**Crystals that contain phosphorus: net spin moment per atom outside the frozen 4f shells, formation energy and volume per atom**

We calculated the net spin moment per atom outside the frozen 4f shells, formation energy and volume per atom of 6 crystals that contain phosphorus with PBE+U. The calculations used VASP. The table gives the results. The mean atomic mass follows directly from the composition. It is not computed.

| crystal | net moment per atom, without frozen 4f (μB) | mean atomic mass (u) | formation energy (eV/atom) | volume per atom (Å³) |
|---|---|---|---|---|
| NdEuMgP3 (Pnma) | 1.166 | 68.9 | -1.05 | 23.59 |
| Pr3GdCo8P8 (P4/mmm) | 0.655 | 65.0 | -0.98 | 15.15 |
| NdEuNi12P7 (P-6) | 0.339 | 58.0 | -0.71 | 12.73 |
| NdGdNi12P7 (P-6) | 0.338 | 58.2 | -0.76 | 12.62 |
| NdGdFe12P7 (P-6) | 0.373 | 56.6 | -0.69 | 12.27 |
| GdTmCo12P7 (P-6) | 0.098 | 59.5 | -0.80 | 11.97 |

Crystals with a larger volume per atom tend to have a larger net spin moment per atom outside the frozen 4f shells. Compare NdEuNi12P7 with NdGdFe12P7. The volume per atom of NdEuNi12P7 is larger, at 12.73 Å³ against 12.27 Å³. But its net spin moment per atom outside the frozen 4f shells is smaller, at 0.339 μB against 0.373 μB.